### Vanadium-doped crystals: gap between filled and empty levels and maximum atomic spin moment

The gap between filled and empty levels and maximum atomic spin moment of 6 vanadium-doped crystals are shown below. They were computed with GPAW at the PBEsol level. The calculations used structures relaxed beforehand with PBE.

```
crystal  crystal structure                            defect  gap between filled and empty levels (eV)  max. spin moment of an atom (μB)
Pt4Se7S                  –  V-doped, sheet, cell of 24 atoms                                     0.446                              1.05
HfGeO4              I4_1/a         V-doped, cell of 24 atoms                                     0.405                              1.00
Zr3HfO8               Immm         V-doped, cell of 24 atoms                                     0.000                              0.98
Si2GeN4              I-42d         V-doped, cell of 28 atoms                                     0.039                              0.91
Si3N4                I-43d         V-doped, cell of 28 atoms                                     0.158                              0.91
BaSnO3    cubic perovskite         V-doped, cell of 40 atoms                                     0.000                              0.84
```

The table shows a tendency. The larger the gap between filled and empty levels, the larger the maximum atomic spin moment, in most cases. V-doped Si2GeN4 goes against this tendency when set beside V-doped Zr3HfO8. Its gap between filled and empty levels is larger (0.039 eV against 0.000 eV). Its maximum atomic spin moment is smaller (0.91 μB against 0.98 μB).